# Crystals of two elements compared by volume per atom, density and formation energy

SevenNet calculations at the SevenNet-l3i5 level gave the volume per atom, density and formation energy of the 9 crystals of two elements listed here.

| crystal | volume per atom (Å³) | density (g/cm³) | formation energy (eV/atom) |
|---|---|---|---|
| SbTe (rock salt) | 31.813 | 6.51 | −0.0002 |
| Ge7Pb (Pmm2) | 25.903 | 5.73 | 0.0780 |
| NaPt2 (cubic Laves) | 18.225 | 12.55 | −0.3768 |
| CuS2 (Pa-3) | 16.301 | 4.34 | −0.1094 |
| Pt2Mo (Immm) | 15.475 | 17.39 | −0.3920 |
| SbO2 (C2/c) | 13.664 | 6.23 | −1.3687 |
| NiSi (C2/c) | 11.418 | 6.31 | −0.3267 |
| Cr2B (I4/mcm) | 9.420 | 6.75 | −0.4409 |
| CrN (rock salt) | 8.981 | 6.10 | −0.4255 |

Formation energy and volume per atom mostly rise together here. Compare NiSi and Pt2Mo: the formation energy is −0.3267 eV/atom against −0.3920 eV/atom, the volume per atom 11.418 Å³ against 15.475 Å³, so NiSi combines a higher formation energy with a volume per atom that is smaller. Another pair runs against the tendency: CrN has the higher formation energy (−0.4255 eV/atom, against −1.3687 eV/atom for SbO2) but the smaller volume per atom (8.981 Å³, against 13.664 Å³). The volume per atom ranges from 8.981 Å³ for CrN to 31.813 Å³ for SbTe.